Calculations with BLYP in VASP 6.6.1 supplied the minimum direct gaps shown for the 12 crystals that contain phosphorus in this table. All structures were first relaxed with PBEsol, and the properties were then calculated on those geometries. The column of mean atomic masses is derived from the formulas and is independent of the calculations.

```
crystal     structure  minimum direct gap (eV)  mean atomic mass (u)
P2O5             Fdd2                      5.5                 20.28
AlP          wurtzite                      2.5                 28.98
P2S5             Fdd2                      1.6                 31.75
Al5AsP4           R3m                      2.4                 33.37
ScBAsP            R3m                      0.9                 40.42
BeSnP2          I-42d                      1.2                 47.42
AlGa2AsP2        P3m1                      1.3                 50.55
Al2GaIn2P5        R3m                      1.1                 50.82
Ga5AsP4           R3m                      1.3                 54.74
P2Se5            Fdd2                      0.5                 65.26
In5AsP4           R3m                      0.2                 77.29
Ba8P4H2O       I4/mmm                      0.7                 82.70
```

There is a broad tendency for the mean atomic mass to move opposite to the minimum direct gap, so that a larger minimum direct gap mostly comes with a lower mean atomic mass. Compare Ga5AsP4 with ScBAsP. The former has the larger minimum direct gap, 1.3 eV against 0.9 eV, but its mean atomic mass is higher, 54.74 u against 40.42 u.